## Calculated formation energies of crystals that contain lead

For 12 crystals that contain lead, the formation energies given here were obtained from PBE calculations carried out with Quantum ESPRESSO. The column of mean atomic masses is taken from the formulas and does not come from the calculations.

```
crystal      structure  formation energy (eV/atom)  mean atomic mass (u)
Hg6PbTe7           R3m                       −0.15                164.57
Pb4Te3S           Cmmm                       −0.23                155.46
CdPbTe2            R3m                       −0.33                143.70
Zn3PbTe2Se2        R3m                       −0.33                102.06
CdPbTe2           R-3m                       −0.34                143.70
HgPb2S3          P-3m1                       −0.35                118.53
CdPbS2            P3m1                       −0.49                 95.93
Sn2Pb3SeS4          Cm                       −0.50                106.62
Sn2Pb3SeS4         R3m                       −0.50                106.62
SnPb2SeS2         P3m1                       −0.51                112.70
LiAlPb2O6       P4/mmm                       −0.64                 54.43
NbSnPb2O6       P4/mmm                       −1.63                 72.20
```

In general, a higher formation energy goes along with a higher mean atomic mass in this set. Zn3PbTe2Se2 and SnPb2SeS2 go against this: Zn3PbTe2Se2 has the higher formation energy of the two (−0.33 eV/atom against −0.51 eV/atom), yet its mean atomic mass is lower (102.06 u against 112.70 u).

Averaged over the 4 entries that contain tin, the formation energy is −0.78 eV/atom, compared with −0.36 eV/atom for the rest. The formation energy ranges from −1.63 eV/atom for NbSnPb2O6 up to −0.15 eV/atom for Hg6PbTe7.